### Crystals of space group Cmmm: volume per atom, density and formation energy

We calculated the volume per atom, density and formation energy of 11 crystals of space group Cmmm. The method was r2SCAN, and the program was VASP. Unlike the other columns, the mean atomic mass is not computed. It is fixed by the composition.

| crystal | volume per atom (Å³) | mean atomic mass (u) | density (g/cm³) | formation energy (eV/atom) |
|---|---|---|---|---|
| ZrSi3O8 | 10.00 | 25.3 | 4.2 | -2.27 |
| Hf2NbN3 | 11.31 | 82.0 | 12.0 | -1.73 |
| TiNb7N8 | 10.59 | 50.6 | 7.9 | -1.27 |
| Sc2GaInN4 | 11.33 | 41.3 | 6.1 | -1.07 |
| HfMoS4 | 20.63 | 67.1 | 5.4 | -1.03 |
| Ta2NbC3 | 11.18 | 81.8 | 12.1 | -0.72 |
| Co3RuSi8 | 13.09 | 41.9 | 5.3 | -0.36 |
| NbW3Si8 | 13.69 | 72.4 | 8.8 | -0.34 |
| In2Ag9Au | 18.05 | 116.5 | 10.7 | -0.05 |
| TaW4Mo3 | 16.09 | 150.5 | 15.5 | -0.04 |
| TiMo7 | 15.73 | 89.9 | 9.5 | -0.03 |

The volume per atom of HfMoS4 is the largest in this set, at 20.63 Å³. At the other end, ZrSi3O8 has a volume per atom of 10.00 Å³. There is a tendency for formation energy and volume per atom to move in the same direction. Crystals with a higher formation energy mostly show a larger volume per atom. The trend does not hold for NbW3Si8 and HfMoS4. NbW3Si8 has a higher formation energy than HfMoS4 (-0.34 eV/atom and -1.03 eV/atom). Its volume per atom of 13.69 Å³ is still smaller than the 20.63 Å³ of HfMoS4. Averaged over the 3 crystals that contain molybdenum, the volume per atom is 17.48 Å³. Averaged over the rest, it is 12.40 Å³.